## Crystals of two elements and their mean nearest-neighbour distance and Poisson's ratio

So far, 13 crystals of two elements have been calculated with optB88-vdW in VASP 6.6.1, and their mean nearest-neighbour distance and Poisson's ratio are listed in the table.

| crystal | structure | mean nearest-neighbour distance (Å) | Poisson's ratio |
|---|---|---|---|
| YGa3 | Cu3Au type | 3.024 | 0.28 |
| YAl3 | Cu3Au type | 3.017 | 0.19 |
| AgAu3 | Cu3Au type | 2.933 | 0.42 |
| Li2Te | antifluorite | 2.821 | 0.21 |
| Ga2Au | antifluorite | 2.691 | 0.40 |
| TiCu3 | Cu3Au type | 2.671 | 0.41 |
| SiSn | wurtzite | 2.628 | 0.23 |
| AlRh | CsCl type | 2.599 | 0.31 |
| Co3W | Cu3Au type | 2.538 | 0.27 |
| SiGe | zinc blende | 2.422 | 0.20 |
| Fe3As | Pm-3n | 2.374 | 0.32 |
| HfC | rock salt | 2.324 | 0.20 |
| CO2 | Cmce | 1.173 | 0.28 |

No clear connection between Poisson's ratio and mean nearest-neighbour distance appears in these results. Ranked by Poisson's ratio, AgAu3 stands at the top with 0.42 and YAl3 at the bottom with 0.19.